Using VASP 6.6.1 and PBE, we calculated the ionisation energy, surface energy and electron affinity of 10 films with (11-20) faces, and the table that follows lists them for each crystal.

| crystal | crystal structure | film | ionisation energy (eV) | surface energy (J/m²) | electron affinity (eV) |
|---|---|---|---|---|---|
| MgCdTe2(11-20) | P3m1 | 9.3 Å | 5.7 | 0.224 | 3.67 |
| Cd2SeS(11-20) | R3m | 4.3 Å | 5.9 | 0.235 | 3.89 |
| MgHgS2(11-20) | R3m | 6.2 Å | 5.9 | 0.373 | 4.13 |
| Ba3SbN(11-20) | P6_3/mmc | 15.2 Å | 2.3 | 0.440 | 1.93 |
| InCuO2(11-20) | R3m | 5.2 Å | 4.6 | 0.652 | 4.53 |
| Al4SbAs2P(11-20) | R3m | 6.1 Å | 5.1 | 0.672 | 5.00 |
| Ti2PBr(11-20) | P-6m2 | 5.0 Å | 4.2 | 0.779 | 4.16 |
| MgBe3O4(11-20) | P3m1 | 4.3 Å | 5.9 | 0.856 | 2.21 |
| ScInN2(11-20) | R-3m | 6.5 Å | 4.3 | 1.835 | 4.23 |
| ScAlN2(11-20) | R-3m | 4.6 Å | 3.6 | 2.829 | 3.41 |

For this set of crystals, the ionisation energy neither rises nor falls in any recognisable way with the electron affinity.